**Point defects in crystals that contain nitrogen: maximum atomic spin moment and maximum gap near the Fermi level**

For 20 point defects in crystals that contain nitrogen, the maximum atomic spin moment and maximum gap near the Fermi level were calculated in the unnamed code at the r2SCAN level and are listed in the table. Before these calculations, all structures had been relaxed with PBEsol.

<table>
<tr><th>crystal</th><th>crystal structure</th><th>defect</th><th>max. spin moment of an atom (μB)</th><th>max. gap near the Fermi level (eV)</th></tr>
<tr><td>MgScGaSnN4</td><td>Pm</td><td>Si-doped, +3.6% biaxial strain in the (100) plane, cell of 32 atoms</td><td>0.23</td><td>0.591</td></tr>
<tr><td>Si3N4</td><td>I-43d</td><td>N vacancy, cell of 27 atoms</td><td>0.05</td><td>2.061</td></tr>
<tr><td>Ga2InN3</td><td>Cm</td><td>Ga vacancy (site 1 of 4), cell of 23 atoms</td><td>0.59</td><td>0.206</td></tr>
<tr><td>ZnSiN2</td><td>R3m</td><td>Zn vacancy, cell of 27 atoms</td><td>0.32</td><td>0.917</td></tr>
<tr><td>Sc2Ga5InN8</td><td>P-42m</td><td>N interstitial, cell of 33 atoms</td><td>0.21</td><td>1.107</td></tr>
<tr><td>ScAlN2</td><td>P3m1</td><td>C-doped, cell of 36 atoms</td><td>0.41</td><td>2.770</td></tr>
<tr><td>Al2GaIn3N6</td><td>Cm</td><td>C-doped, cell of 48 atoms</td><td>0.29</td><td>0.467</td></tr>
<tr><td>Lu3InN4</td><td>C2/m</td><td>N interstitial, cell of 33 atoms</td><td>0.18</td><td>0.656</td></tr>
<tr><td>Al2GaN3</td><td>P3m1</td><td>Al vacancy (site 4 of 4), cell of 47 atoms</td><td>0.52</td><td>1.748</td></tr>
<tr><td>Sc2GaInN4</td><td>P2_1/m</td><td>Cd-doped, cell of 32 atoms</td><td>0.17</td><td>1.342</td></tr>
<tr><td>Al2GaInN4</td><td>Cm</td><td>Ga vacancy (site 1 of 2), cell of 31 atoms</td><td>0.54</td><td>0.761</td></tr>
<tr><td>SiGe5N8</td><td>Pm</td><td>Ge vacancy (site 3 of 5), cell of 27 atoms</td><td>0.69</td><td>1.361</td></tr>
<tr><td>ScAl3Ga2N6</td><td>Cm</td><td>Ga vacancy (site 1 of 2), cell of 35 atoms</td><td>0.52</td><td>2.406</td></tr>
<tr><td>MgSiN2</td><td>Pna2_1</td><td>N vacancy (site 1 of 2), cell of 31 atoms</td><td>0.07</td><td>1.777</td></tr>
<tr><td>Ge3Sn3N8</td><td>C2</td><td>N vacancy (site 2 of 4), cell of 27 atoms</td><td>0.11</td><td>0.575</td></tr>
<tr><td>Al3Ga2InN6</td><td>Cm</td><td>Eu-doped, cell of 48 atoms</td><td>5.90</td><td>1.762</td></tr>
<tr><td>Si2GeN4</td><td>Pm</td><td>Ge vacancy (site 2 of 2), cell of 41 atoms</td><td>0.66</td><td>2.847</td></tr>
<tr><td>Si3Ge3N8</td><td>P-6</td><td>Ge vacancy, cell of 41 atoms</td><td>0.67</td><td>2.234</td></tr>
<tr><td>MgGa2GeN4</td><td>I-4</td><td>Mg-on-Ge antisite, cell of 32 atoms</td><td>0.29</td><td>2.168</td></tr>
<tr><td>ScAl2N3</td><td>P6_3mc</td><td>Hg-doped, cell of 36 atoms</td><td>0.20</td><td>2.882</td></tr>
</table>

The maximum atomic spin moment varies without a clear pattern when the crystals are ordered by maximum gap near the Fermi level.